In this table, 16 point defects in crystals that contain tellurium appear with their maximum gap near the Fermi level and maximum shift of a host atom. None of the numbers were measured. All were calculated with PBE+D3(BJ) in the unnamed plane-wave code.

| crystal | crystal structure | defect | max. gap near the Fermi level (eV) | max. shift of a host atom (Å) |
|---|---|---|---|---|
| Bi3SbTe6 | R3m | Te interstitial, cell of 31 atoms | 0.20 | 1.161 |
| Bi4Te2Se | R-3m | Bi-on-Te antisite, cell of 28 atoms | 0.21 | 0.107 |
| Bi4Te3S3 | P2/m | Bi interstitial, cell of 31 atoms | 0.22 | 0.513 |
| BiSb3Te5Se | R3m | Sb interstitial, cell of 31 atoms | 0.22 | 0.408 |
| As2Te3 | C2/m | As-on-Te antisite (site 3 of 3), cell of 30 atoms | 0.26 | 0.234 |
| Bi4Te3Se3 | Pm | Bi vacancy (site 6 of 8), cell of 39 atoms | 0.30 | 1.829 |
| GaIn3Te2Se2 | P3m1 | Ga interstitial, cell of 33 atoms | 0.33 | 0.188 |
| BiSbTe2Se | P1 | Bi vacancy (next to 2 Se and 4 Te), cell of 29 atoms | 0.33 | 0.363 |
| Ga3InTe2Se2 | P3m1 | Ga interstitial, cell of 33 atoms | 0.38 | 0.251 |
| BiSb3Te3S3 | R3m | S interstitial, cell of 31 atoms | 0.39 | 0.903 |
| Ga2TeSe | P-6m2 | Se interstitial, cell of 33 atoms | 0.41 | 2.038 |
| In3TeSeS | Cm | Te-on-S antisite (site 1 of 2), cell of 36 atoms | 0.42 | 0.136 |
| Mo2TeSe2S | P3m1 | Te-on-Se antisite (site 1 of 2), cell of 24 atoms | 0.46 | 0.045 |
| GaIn3TeSe3 | P3m1 | Ga interstitial, cell of 33 atoms | 0.47 | 0.191 |
| Bi2TeSe2 | R-3m | Li interstitial, cell of 36 atoms | 0.57 | 0.332 |
| Al2TeSe | R3m | Al vacancy (next to 1 Al and 3 Te), cell of 51 atoms | 1.20 | 1.168 |

At the top end of the maximum gap near the Fermi level range stands the Al vacancy in Al2TeSe with 1.20 eV. The bottom end is the Te interstitial in Bi3SbTe6 with 0.20 eV. In this table, maximum gap near the Fermi level and maximum shift of a host atom show no clear relation.